Minimum optical phonon frequency and formation energy for a set of crystals of space group P4/mmm

For 12 crystals of space group P4/mmm we calculated the minimum optical phonon frequency and formation energy with PBEsol, using GPAW 26.7.0, and collected the results in the table below.

```
crystal   min. optical phonon at Γ (cm⁻¹)  formation energy (eV/atom)
MgGaHC                                137                      0.3961
Fe2NiRu                               177                      0.1568
TiVGe2                                 73                     -0.2225
TiVSi2                                100                     -0.2365
Sr6TeCN2                             -183                     -0.3828
Al2CoCu                               157                     -0.4215
TiAl5Rh                               163                     -0.5459
TaAlRu2                               139                     -0.6376
TiVC2                                 290                     -0.6846
Na4BN2Cl                               91                     -0.6894
Ca3BN3                                106                     -1.1414
Sc3InN4                               120                     -1.4864
```

The minimum optical phonon frequency ranges from -183 cm⁻¹ for Sr6TeCN2 to 290 cm⁻¹ for TiVC2. In this table the minimum optical phonon frequency and the formation energy show no clear relation. In the phonon table, a negative frequency stands for an imaginary one. If you see such a value, the structure is not stable in the form given here.